Using SevenNet, the volume per atom, maximum zone-centre phonon frequency without LO shift and elastic constant C12 of 13 crystals that contain aluminium were calculated with SevenNet-l3i5. The results are tabulated below. Calculations of this kind do not establish that every one of these crystals can be made. Some of them exist only on paper.

\begin{tabular}{lrrrr}
\hline
crystal & structure & volume per atom (Å³) & max. phonon at Γ, no LO shift (cm⁻¹) & C12 (GPa) \\
\hline
ScAlSb2 & P4/mmm & 25.267 & 202 & 57.05 \\
Al3Ga2Sb2P3 & R3m & 24.075 & 417 & 42.40 \\
ScAlGaInSe6 & R3 & 23.688 & 257 & 52.11 \\
Al3P2N & I-4m2 & 16.346 & 505 & 52.94 \\
Al4NiCu & P4/mmm & 15.862 & 389 & 61.31 \\
Al3NiAg & P3m1 & 15.801 & 348 & 95.37 \\
TaAl2Ni & I4/mmm & 15.102 & 360 & 173.88 \\
Hf3Al2W3C4 & P3m1 & 14.019 & 630 & 137.66 \\
BaAlGaO3F2 & P-62c & 13.636 & 747 & 80.71 \\
Al3Ni2Cu3Pd4 & P3m1 & 13.391 & 304 & 146.65 \\
AlInO2 & R-3m & 11.972 & 568 & 76.28 \\
LuSc2AlO6 & R3 & 11.395 & 646 & 151.04 \\
ScAl2InO6 & P-3m1 & 10.914 & 737 & 144.44 \\
\hline
\end{tabular}

TaAl2Ni shows the highest elastic constant C12 of the table and Al3Ga2Sb2P3 the lowest. Crystals with a higher elastic constant C12 mostly have a smaller volume per atom. An exception is seen for TaAl2Ni and AlInO2: TaAl2Ni has the higher elastic constant C12 of the two (173.88 GPa against 76.28 GPa), yet its volume per atom is larger (15.102 Å³ against 11.972 Å³). A further exception is given by ScAlSb2 and ScAlGaInSe6: the elastic constant C12 of ScAlSb2 is higher (57.05 GPa against 52.11 GPa), yet its volume per atom is larger (25.267 Å³ against 23.688 Å³). The crystals ScAlGaInSe6 and Al3P2N have nearly the same elastic constant C12 (52.11 GPa and 52.94 GPa) but clearly different values of volume per atom (23.688 Å³ and 16.346 Å³).